**Calculated volume per atom and bulk modulus for crystals of space group P4/mmm that contain copper**

For 11 crystals of space group P4/mmm that contain copper, I calculated the volume per atom and bulk modulus with PBEsol in the unnamed plane-wave code, and the results are in the table below. Keep in mind that the mean atomic mass comes from the formula, not from the calculations.

| crystal | volume per atom (Å³) | mean atomic mass (u) | bulk modulus (GPa) |
|---|---|---|---|
| CaCuSe2 | 22.2 | 65.39 | 57.32 |
| In4CuPd | 20.9 | 104.87 | 79.96 |
| TiAl5Cu | 15.6 | 35.19 | 106.65 |
| Ti3TaCu2 | 15.0 | 75.27 | 145.21 |
| Al6CuW | 14.9 | 51.16 | 119.80 |
| Ti2CuMo | 14.7 | 63.81 | 157.18 |
| TiAl2Cu | 14.3 | 41.34 | 126.90 |
| TiCu | 13.7 | 55.71 | 140.10 |
| NbAlCu2 | 13.6 | 61.75 | 161.03 |
| Al4GaCu5 | 13.1 | 49.54 | 124.34 |
| Al2CuRh3 | 12.9 | 71.04 | 213.41 |

CaCuSe2 has the largest volume per atom in the table, at 22.2 Å³, and Al2CuRh3 the smallest, at 12.9 Å³. There is a tendency for a larger volume per atom to come with a lower bulk modulus. Against this, Ti2CuMo has a larger volume per atom than Al4GaCu5 (14.7 Å³ against 13.1 Å³), while its bulk modulus is higher: 157.18 GPa against 124.34 GPa. Averaged over the 6 crystals that contain aluminium, the volume per atom comes to 14.1 Å³. For the rest it is 17.3 Å³. For Al4GaCu5 and Al2CuRh3, a similar volume per atom (13.1 Å³, 12.9 Å³) goes with a clearly different bulk modulus (124.34 GPa, 213.41 GPa).